### Computed mean nearest-neighbour distance and formation energy across crystals that contain silver

Here are 9 crystals that contain silver with their mean nearest-neighbour distance and formation energy. Every value was computed with PBEsol, and the runs were done in VASP.

| crystal | structure | mean nearest-neighbour distance (Å) | formation energy (eV/atom) |
|---|---|---|---|
| Cs2LuAgI6 | Fm-3m | 3.182 | -1.3945 |
| In5Ag3 | Amm2 | 2.835 | 0.0235 |
| La2ZnAg2Sn | Pc | 2.805 | -0.4289 |
| Al3Ag | P-6m2 | 2.804 | -0.0372 |
| TiAgPt2 | P4/mmm | 2.764 | -0.4877 |
| Sc2V2NiAg | P4/mmm | 2.696 | -0.0020 |
| Al2Ni2CuAg5 | Pm | 2.626 | 0.0982 |
| Al3CoAgPt | P4mm | 2.570 | -0.5463 |
| ScInAg2O4 | P-3m1 | 2.075 | -1.7245 |

The highest formation energy belongs to Al2Ni2CuAg5 and the lowest formation energy to ScInAg2O4, with 0.0982 eV/atom and -1.7245 eV/atom respectively. We see no clear connection between the formation energy and the mean nearest-neighbour distance across these crystals. Not every crystal here is known to be makeable. Calculations of this kind can't settle that, and some exist only on paper.